Change in volume per atom, density of states near the Fermi level and distance to the site's neighbours in copper-doped crystals

The table below lists the change in volume per atom, density of states near the Fermi level and distance to the site's neighbours of 10 copper-doped crystals, all calculated with PBE in the unnamed code.

```
crystal,crystal structure,defect,change in volume (%),DOS within 0.4 eV of the Fermi level (states/eV per atom),mean distance to neighbours (Å)
Mg2ZnAg,Heusler,"Cu-doped, cell of 32 atoms",-1.1,0.28,2.8084
MnPt3,Cu3Au type,"Cu-doped, cell of 32 atoms",-0.4,0.86,2.7726
Pt,fcc,"Cu-doped, cell of 27 atoms",-0.8,1.47,2.7664
FePt3,P4/mmm,"Cu-doped, cell of 32 atoms",-0.6,0.93,2.7287
Al3Ir,P6_3/mmc,"Cu-doped, cell of 48 atoms",-0.3,0.30,2.7194
WMoSi3Ge,Amm2,"Cu-doped, cell of 36 atoms",-0.3,0.26,2.6235
HfFe2,cubic Laves,"Cu-doped, cell of 24 atoms",-0.1,0.87,2.5057
Ni2B,I4/mcm,"Cu-doped, cell of 24 atoms",0.6,0.60,2.4890
Co2NiSi6,I4/mmm,"Cu-doped, cell of 45 atoms",0.5,0.23,2.3959
Mn3Ni3AsP2,P-6,"Cu-doped, cell of 27 atoms",0.5,0.70,2.3446
```

The distance to the site's neighbours and the change in volume per atom tend to move in opposite directions: most crystals with a larger distance to the site's neighbours have a smaller change in volume per atom. The comparison of Cu-doped Ni2B with Cu-doped Mn3Ni3AsP2 runs against this pattern. Although Cu-doped Ni2B has a larger distance to the site's neighbours (2.4890 Å versus 2.3446 Å), its change in volume per atom of 0.6 % is larger than that of Cu-doped Mn3Ni3AsP2 (0.5 %).

A similar distance to the site's neighbours does not guarantee a similar change in volume per atom. For Cu-doped HfFe2 the two values are 2.5057 Å and -0.1 %, and for Cu-doped Ni2B they are 2.4890 Å and 0.6 %. If the table is divided into the 3 crystals that contain nickel and the others, the mean change in volume per atom of the two groups is 0.5 % and -0.5 % respectively. The values of change in volume per atom span the interval between Cu-doped Mg2ZnAg, at -1.1 %, and Cu-doped Ni2B, at 0.6 %.